## Band gap and net spin moment per atom for sheets that contain bromine

For 15 sheets that contain bromine, the table reports band gap and net spin moment per atom. All entries come from r2SCAN calculations run in VASP 6.6.1. Before the calculations, each structure was relaxed with PBEsol.

| crystal | band gap (eV) | net moment per atom (μB) |
|---|---|---|
| Na2ReBr6 | 1.9 | 0.333 |
| NiBrCl | 1.8 | 0.667 |
| Na2ReIBr5 | 1.8 | 0.333 |
| Na2ReI3Br3 | 1.7 | 0.333 |
| Na2ReI4Br2 | 1.6 | 0.333 |
| CoBrCl | 1.3 | 1.000 |
| CoNiBr4 | 1.3 | 0.833 |
| CrSBr | 1.1 | 1.000 |
| Cr2SBr2O | 1.0 | 1.000 |
| NiSnBr4 | 0.9 | 0.333 |
| CrGaS2Br2 | 0.9 | 0.500 |
| Cu2Br3Cl | 0.4 | 0.335 |
| FeBr2 | 0.0 | 1.333 |
| VPBr | 0.0 | 0.204 |
| VFeBr6 | 0.0 | 0.375 |

Here, net spin moment per atom and band gap show no consistent connection. Among all entries, FeBr2 shows the largest net spin moment per atom (1.333 μB) and VPBr the smallest (0.204 μB).

The 4 crystals that contain rhenium have a mean net spin moment per atom of 0.333 μB, the others one of 0.689 μB. Similar net spin moment per atom need not mean similar band gap: Na2ReBr6 (0.333 μB, 1.9 eV) and Cu2Br3Cl (0.335 μB, 0.4 eV) show this.